## Outward shift of the neighbours, maximum atomic spin moment, gap between filled and empty levels and maximum shift of a host atom for a set of point defects in crystals that contain tungsten

For 6 point defects in crystals that contain tungsten, the outward shift of the neighbours, maximum atomic spin moment, gap between filled and empty levels and maximum shift of a host atom were calculated with rev-vdW-DF2 using VASP 6.6.1. The results are given below.

```
crystal,crystal structure,defect,mean outward shift of neighbours (Å),max. spin moment of an atom (μB),gap between filled and empty levels (eV),max. shift of a host atom (Å)
WMoSe2S2,P3m1,"W-on-Se antisite (next to 3 Mo), cell of 24 atoms",-0.053,1.16,0.020,0.07
W2Se3S,P-3m1,"W-on-Se antisite (site 1 of 3), cell of 36 atoms",-0.097,1.13,0.000,0.10
W2SeS3,P3m1,"W-on-S antisite (site 1 of 3), cell of 24 atoms",-0.090,1.27,0.000,0.10
W3MoTeSe7,P3m1,"Mo-on-Se antisite (site 5 of 7), cell of 36 atoms",-0.161,1.36,0.000,0.16
WMoTe3Se,P3m1,"W-on-Se antisite, cell of 24 atoms",-0.168,0.00,0.000,0.17
WMo3Te8,P-6m2,"Te vacancy (site 2 of 4), cell of 35 atoms",0.479,0.58,0.284,1.76
```

The outward shift of the neighbours ranges from -0.168 Å for the W-on-Se antisite in WMoTe3Se to 0.479 Å for the Te vacancy in WMo3Te8. Crystals with a larger outward shift of the neighbours tend to have a larger gap between filled and empty levels.